### Crystals of space group F-43m that contain oxygen: density, maximum atomic spin moment and lattice parameter a

GPAW calculations with PBEsol provided the density, maximum atomic spin moment and lattice parameter a of the 8 crystals of space group F-43m that contain oxygen in the table. The mean atomic mass is not a result of the calculations. It follows from the chemical formula.

| crystal | density (g/cm³) | max. spin moment of an atom (μB) | a (Å) | mean atomic mass (u) |
|---|---|---|---|---|
| VMnCr4O8 | 5.008 | 4.13 | 8.369 | 32 |
| BaFePbBiO6 | 8.477 | 2.46 | 8.206 | 71 |
| CaFePbBiO6 | 7.648 | 2.39 | 8.083 | 61 |
| SrCaFeBiO6 | 6.189 | 2.42 | 8.064 | 49 |
| Co5CuO8 | 6.260 | 2.31 | 8.020 | 35 |
| BaNbCrPbO6 | 7.759 | 2.53 | 7.943 | 59 |
| SrNbCrPbO6 | 7.323 | 2.51 | 7.862 | 54 |
| CaNbCrPbO6 | 6.791 | 2.50 | 7.816 | 49 |

The maximum atomic spin moment is largest for VMnCr4O8, at 4.13 μB, and smallest for Co5CuO8, at 2.31 μB. No clear relation between the mean atomic mass and the maximum atomic spin moment is apparent in the table. Along CaNbCrPbO6 2.50 μB, SrNbCrPbO6 2.51 μB, BaNbCrPbO6 2.53 μB, one element descends its group, and each step raises the maximum atomic spin moment. The calculations do not indicate which of these crystals can actually be made, and certain of them have been described only in theory.